Minimum direct gap and lattice parameter a of crystals of space group P4_2/mnm that contain oxygen

Tabulated are calculated minimum direct gap and lattice parameter a (PBE, GPAW) for 8 crystals of space group P4_2/mnm that contain oxygen.

| crystal | minimum direct gap (eV) | a (Å) |
|---|---|---|
| ZnO | 0.75 | 5.612 |
| TiO2 | 1.85 | 4.648 |
| Al2TeO6 | 1.98 | 4.508 |
| CaTa2O6 | 2.61 | 4.914 |
| Ta2ZnO6 | 2.87 | 4.799 |
| MgO | 3.40 | 5.567 |
| ZrO2 | 3.57 | 4.889 |
| HfO2 | 3.92 | 4.885 |

- Among these crystals, ZnO shows the largest lattice parameter a and Al2TeO6 the smallest, with 5.612 Å and 4.508 Å.
- Here the minimum direct gap does not follow the lattice parameter a in any evident way.
- Similar lattice parameter a (4.914 Å for CaTa2O6, 4.885 Å for HfO2) does not imply similar minimum direct gap here: 2.61 eV against 3.92 eV.